Computed shear modulus, volume per atom, Poisson's ratio and bulk modulus for crystals of space group Pm-3m

We consider 12 crystals of space group Pm-3m. Their shear modulus, volume per atom, Poisson's ratio and bulk modulus were calculated at the PET-OMAD-S level with UPET 0.3.1 and are listed in the table.

```
crystal   shear modulus (GPa)  volume per atom (Å³)  Poisson's ratio  bulk modulus (GPa)
CsRb3I4                     4                50.506             0.29                   9
CsK3I4                      5                46.999             0.32                  12
CsNa3I4                     6                41.233             0.28                  13
K8TeSe3                     8                38.487             0.29                  16
K3AgBr4                     8                31.260             0.29                  17
Li4I3Br                    15                24.341             0.22                  23
Li4HCl3                    24                15.027             0.22                  35
LaPb3Te4                   14                33.750             0.36                  46
YPb3S4                     21                24.388             0.35                  62
LaY3Se4                    25                24.092             0.36                  82
HfTi3C4                   146                10.591             0.23                 220
HfV3C4                    168                 9.698             0.25                 281
```

Of all entries, CsRb3I4 shows the largest volume per atom and HfV3C4 the smallest, at 50.506 Å³ and 9.698 Å³ respectively. In general, the volume per atom is smaller where the shear modulus is higher, with some exceptions. An example that departs from the trend is LaPb3Te4. Its shear modulus of 14 GPa lies above the 8 GPa of K3AgBr4, yet its volume per atom is larger: 33.750 Å³ against 31.260 Å³. In the series CsNa3I4 41.233 Å³, CsK3I4 46.999 Å³, CsRb3I4 50.506 Å³, only one element changes, moving down a group of the periodic table, and the volume per atom rises at each step. A mean volume per atom of 46.246 Å³ is found for the 3 crystals that contain caesium, compared with 23.515 Å³ for the rest.